Using UPET and PET-OMat-S, we obtained the Poisson's ratio and bulk modulus of 17 crystals that contain cobalt, listed in the table that follows.

```
crystal          structure  Poisson's ratio  bulk modulus (GPa)
LuInCo2               Pmma           0.2947               93.72
Al5Co2Pt3             C2/m           0.3467              169.71
MnCo3                 R-3m           0.3235              155.24
Fe2CoAu               Pmmm           0.3085              118.74
Mn2Fe2Co10NiPd      I4/mmm           0.2177              112.58
ZrHfCo4Si4            C2/m           0.2675              179.84
Co4Cu5Pt3             Pmm2           0.3540              175.56
Mn5Co4Pd            P4/mmm           0.3167              188.63
Co3Au           Cu3Au type           0.2916              180.60
Co2NiPt               Cmmm           0.2632              178.04
CoIr3W2               R-3m           0.2658              293.59
CdCo6Cu2Si3           Cmmm           0.2899              171.34
CoNi2B3               Amm2           0.3135              270.32
Mn2CoPd             P4/mmm           0.3129              152.12
MnFe6Co             P4/mmm           0.2795              163.74
CoCuRu                Imm2           0.2941              175.32
CoIr2Si6              Immm           0.3803              162.20
```

Looking at the bulk modulus, the largest value belongs to CoIr3W2 (293.59 GPa) and the smallest to LuInCo2 (93.72 GPa). The Poisson's ratio and the bulk modulus do not appear to be related in any systematic way here. Although their Poisson's ratio is nearly identical, 0.3167 for Mn5Co4Pd and 0.3135 for CoNi2B3, the two differ clearly in bulk modulus, with 188.63 GPa and 270.32 GPa.